I ran WC calculations in Quantum ESPRESSO for 19 crystals that contain oxygen, and the table collects the resulting effective electron mass and minimum direct gap. The structures themselves come from an earlier relaxation with PBE. No calculation lies behind the mean atomic mass. The formula fixes it.

| crystal | structure | electron mass (mₑ) | mean atomic mass (u) | minimum direct gap (eV) |
|---|---|---|---|---|
| Ba2HfTiO6 | Fm-3m | 0.66 | 60 | 2.4 |
| ZrGe3O8 | C222 | 0.38 | 36 | 2.2 |
| Ba2TiPbO6 | Amm2 | 0.80 | 63 | 1.1 |
| ZrHfO4 | P-4m2 | 0.86 | 56 | 4.3 |
| Ba2ZrTiO6 | Amm2 | 0.70 | 51 | 3.1 |
| YGaO3 | R-3c | 0.48 | 41 | 3.6 |
| ZrTi3O8 | C222 | 0.66 | 30 | 2.2 |
| Ca2ZrSnO6 | P4/mmm | 0.32 | 39 | 2.8 |
| NaHO | Cmcm | 0.49 | 13 | 2.8 |
| YScO3 | R-3c | 0.63 | 36 | 3.7 |
| Ba2HfTiO6 | Amm2 | 0.78 | 60 | 3.1 |
| LaAlO3 | cubic perovskite | 0.56 | 43 | 3.5 |
| Ba2TiPbO6 | Fm-3m | 0.36 | 63 | 1.3 |
| NaLiNb2O6 | R3 | 1.46 | 31 | 3.2 |
| Al2O3 | C2/m | 0.36 | 20 | 4.6 |
| ZrHfGe2O8 | I-4 | 0.79 | 45 | 3.9 |
| Ba2Bi2O5 | P2_1/c | 0.65 | 86 | 2.1 |
| La3LuO6 | R-3 | 0.55 | 69 | 3.8 |
| YAlO3 | R-3c | 1.06 | 33 | 5.0 |

The largest effective electron mass in the table belongs to NaLiNb2O6, at 1.46 mₑ, and the smallest to Ca2ZrSnO6, at 0.32 mₑ. I looked for a link between the effective electron mass and the minimum direct gap in these crystals and did not find a clear one.